We calculated the densities of states near the Fermi level of 11 crystals of two elements with PBE, using PySCF. The results are given in the table. All structures were first relaxed with PBEsol. The mean atomic mass needs no calculation. It follows from the formula.

```json
[
  {"crystal": "CoH3 (ReO3 type)", "mean atomic mass (u)": 15.49, "DOS within 0.2 eV of the Fermi level (states/eV per atom)": 0.75},
  {"crystal": "GaFe3 (Cu3Au type)", "mean atomic mass (u)": 59.31, "DOS within 0.2 eV of the Fermi level (states/eV per atom)": 0.43},
  {"crystal": "RuSi (NiAs type)", "mean atomic mass (u)": 64.58, "DOS within 0.2 eV of the Fermi level (states/eV per atom)": 0.55},
  {"crystal": "RuSi (CsCl type)", "mean atomic mass (u)": 64.58, "DOS within 0.2 eV of the Fermi level (states/eV per atom)": 0.12},
  {"crystal": "HfB2 (P6/mmm)", "mean atomic mass (u)": 66.70, "DOS within 0.2 eV of the Fermi level (states/eV per atom)": 0.10},
  {"crystal": "WO2 (rutile)", "mean atomic mass (u)": 71.95, "DOS within 0.2 eV of the Fermi level (states/eV per atom)": 0.25},
  {"crystal": "InCu (R-3m)", "mean atomic mass (u)": 89.18, "DOS within 0.2 eV of the Fermi level (states/eV per atom)": 0.40},
  {"crystal": "PtSi (Pnma)", "mean atomic mass (u)": 111.58, "DOS within 0.2 eV of the Fermi level (states/eV per atom)": 0.23},
  {"crystal": "GdAs (rock salt)", "mean atomic mass (u)": 116.09, "DOS within 0.2 eV of the Fermi level (states/eV per atom)": 0.12},
  {"crystal": "PtRu3 (Cu3Au type)", "mean atomic mass (u)": 124.57, "DOS within 0.2 eV of the Fermi level (states/eV per atom)": 0.99},
  {"crystal": "PdBi (NiAs type)", "mean atomic mass (u)": 157.70, "DOS within 0.2 eV of the Fermi level (states/eV per atom)": 0.49}
]
```

The density of states near the Fermi level is highest for PtRu3 and lowest for HfB2. No clear relation between the density of states near the Fermi level and the mean atomic mass is apparent in these data.